The table lists the volume per atom and shear modulus of 14 crystals of space group P-43m, calculated with PET-OMat-S in UPET.

\begin{tabular}{lrr}
\hline
crystal & volume per atom (Å³) & shear modulus (GPa) \\
\hline
B4P3N & 10.2 & 176.5 \\
WSi3C4 & 11.3 & 99.3 \\
Mg4VN4 & 12.4 & 75.6 \\
Zn3BeS4 & 18.6 & 39.3 \\
Si4GeSn3 & 26.4 & 37.6 \\
GaIn3P4 & 25.0 & 33.6 \\
Y3GaN4 & 16.6 & 32.4 \\
Si3Sb4 & 28.6 & 23.8 \\
Mn4SnN4 & 13.2 & 22.1 \\
Cd3HgSe4 & 30.1 & 14.6 \\
Mg3Pt3As4 & 21.6 & 13.7 \\
Na3Li4AgSe4 & 22.1 & 10.9 \\
Na3YMgSe4 & 29.4 & 6.8 \\
Li3NbS4 & 28.2 & 6.3 \\
\hline
\end{tabular}

For Cd3HgSe4 the volume per atom is 30.1 Å³, the largest volume per atom listed. For B4P3N it is 10.2 Å³, the smallest volume per atom listed. Where the volume per atom is larger, the shear modulus is usually lower. Si4GeSn3 runs against this: its volume per atom is larger than that of Mn4SnN4 (26.4 Å³ against 13.2 Å³), yet its shear modulus is higher (37.6 GPa against 22.1 GPa). Of the listed crystals, 4 contain nitrogen. Their mean volume per atom is 13.1 Å³, against 24.1 Å³ for the remainder.